Calculated minimum optical phonon frequency, shear modulus and bulk modulus of crystals of space group P4mm

The following table gathers calculated values of the minimum optical phonon frequency, shear modulus and bulk modulus for 8 crystals of space group P4mm. All of them come from PET-MAD-S 1.6 calculations carried out in UPET 0.3.1.

| crystal | min. optical phonon at Γ (cm⁻¹) | shear modulus (GPa) | bulk modulus (GPa) |
|---|---|---|---|
| Cs2Mg2SbP | 54.99 | 16 | 21 |
| Rb2Mg2SbP | 64.61 | 18 | 25 |
| CsTi2PC | 62.90 | 10 | 45 |
| Cu3Ag3Au2 | 71.50 | 38 | 110 |
| YPd3Ge | 82.97 | 38 | 116 |
| Ti3Al11W2 | 67.88 | 57 | 118 |
| TiNbPtRu | 84.19 | 57 | 188 |
| PtRhIr2 | 83.58 | 145 | 259 |

Of the crystals in the table, TiNbPtRu has the highest minimum optical phonon frequency, at 84.19 cm⁻¹, and Cs2Mg2SbP the lowest, at 54.99 cm⁻¹. On the whole, the minimum optical phonon frequency is higher in crystals whose bulk modulus is higher, although not in every case. One exception is CsTi2PC: its bulk modulus of 45 GPa is higher than that of Rb2Mg2SbP (25 GPa), but its minimum optical phonon frequency, 62.90 cm⁻¹, is lower than the 64.61 cm⁻¹ of Rb2Mg2SbP.